### Computed lattice parameter a and band gap for crystals of space group Fm-3m that contain oxygen

For 9 crystals of space group Fm-3m that contain oxygen, the table lists the lattice parameter a and band gap as computed with r2SCAN. I ran all calculations in GPAW.

```
crystal	a (Å)	band gap (eV)
Ba2TiTaO6	8.12	0.00
Ba2HfNbO6	8.28	0.00
KLaTa2O6	8.04	0.00
Ba2TiRuO6	8.00	0.00
Mg2ZrPbO6	8.22	1.43
Rb2TaNbO6	8.07	2.16
Ca2TaBiO6	8.45	2.25
Ba2ScNbO6	8.24	3.21
Ba2YNbO6	8.46	3.51
```

Of all entries, Ba2YNbO6 has the largest lattice parameter a (8.46 Å) and Ba2TiRuO6 the smallest (8.00 Å). A larger band gap mostly goes along with a larger lattice parameter a in this set. An exception: Rb2TaNbO6 has a larger band gap than Ba2HfNbO6 (2.16 eV against 0.00 eV), yet its lattice parameter a of 8.07 Å is smaller than the 8.28 Å of Ba2HfNbO6.

Whether all of these crystals can actually be made is not addressed by the calculations, and some of them exist only on paper.